MACE was used to calculate the density, formation energy and volume per atom of 10 crystals that contain copper with MACE-MPA-0, and the results were entered in the table.

<table>
<tr><th>crystal</th><th>density (g/cm³)</th><th>formation energy (eV/atom)</th><th>volume per atom (Å³)</th></tr>
<tr><td>KCuO (half-Heusler)</td><td>3.8</td><td>-0.22</td><td>17.3</td></tr>
<tr><td>LiCu2P2 (I4/mmm)</td><td>4.5</td><td>-0.33</td><td>14.6</td></tr>
<tr><td>Ba3Cu4PbTe8 (I4mm)</td><td>6.3</td><td>-0.75</td><td>31.4</td></tr>
<tr><td>Al3Cu3Ru2 (P-6m2)</td><td>6.7</td><td>-0.15</td><td>14.6</td></tr>
<tr><td>CuSe (NiAs type)</td><td>6.9</td><td>-0.06</td><td>17.2</td></tr>
<tr><td>Cu3Ge (P6_3/mmc)</td><td>8.5</td><td>0.00</td><td>12.9</td></tr>
<tr><td>MnCuAg2 (P4/mmm)</td><td>8.7</td><td>0.18</td><td>16.0</td></tr>
<tr><td>CoCu (R-3m)</td><td>8.9</td><td>0.13</td><td>11.4</td></tr>
<tr><td>Ni4CuAg7Sn4 (Pm)</td><td>9.4</td><td>0.02</td><td>16.9</td></tr>
<tr><td>LiCuRhBi (F-43m)</td><td>9.7</td><td>-0.12</td><td>16.3</td></tr>
</table>

The table showed a tendency for crystals of higher density to have a higher formation energy. An exception was LiCuRhBi: its density of 9.7 g/cm³ was higher than the 8.7 g/cm³ of MnCuAg2, yet its formation energy, -0.12 eV/atom, was lower than that of MnCuAg2, 0.18 eV/atom. Ba3Cu4PbTe8 and KCuO likewise did not follow the tendency: with 6.3 g/cm³ against 3.8 g/cm³, Ba3Cu4PbTe8 had the higher density, while its formation energy was lower, at -0.75 eV/atom against -0.22 eV/atom for KCuO. LiCuRhBi showed the highest density in the table (9.7 g/cm³), while the lowest density, 3.8 g/cm³, was found for KCuO. Some of these crystals exist only on paper, and calculations of this kind did not show whether all of them can be made.